**Band gaps of crystals of space group C222**

For this table we took 10 crystals of space group C222 and ran HSE06 calculations in VASP 6.6.1 to get their band gaps. Before any of this, the crystal structures had been relaxed with r2SCAN. The mean atomic mass column came from the formulas, not from the calculations.

| crystal | band gap (eV) | mean atomic mass (u) |
|---|---|---|
| Zr3HfSe8 | 0.59 | 90.33 |
| In3As2P | 0.70 | 87.55 |
| Ga4Cu2AsPSe4 | 1.10 | 68.98 |
| Zr3HfS8 | 1.16 | 59.05 |
| Hf2NbMoO8 | 1.56 | 56.15 |
| HfSn3O8 | 4.20 | 55.22 |
| Zr3HfO8 | 5.66 | 48.35 |
| ZrHfTi2O8 | 3.75 | 41.12 |
| Y2Sc5InN8 | 1.52 | 39.34 |
| Ti2GeO6 | 5.35 | 29.37 |

For band gap, the range ran from 0.59 eV for Zr3HfSe8 up to 5.66 eV for Zr3HfO8. Crystals whose mean atomic mass was higher usually had a band gap that was smaller, with some exceptions. An exception we marked was HfSn3O8. Its mean atomic mass of 55.22 u was higher than the 39.34 u of Y2Sc5InN8, but its band gap of 4.20 eV came out larger than the 1.52 eV of Y2Sc5InN8. Hf2NbMoO8 and HfSn3O8 had nearly the same mean atomic mass, 56.15 u and 55.22 u, but clearly different band gaps, 1.56 eV and 4.20 eV.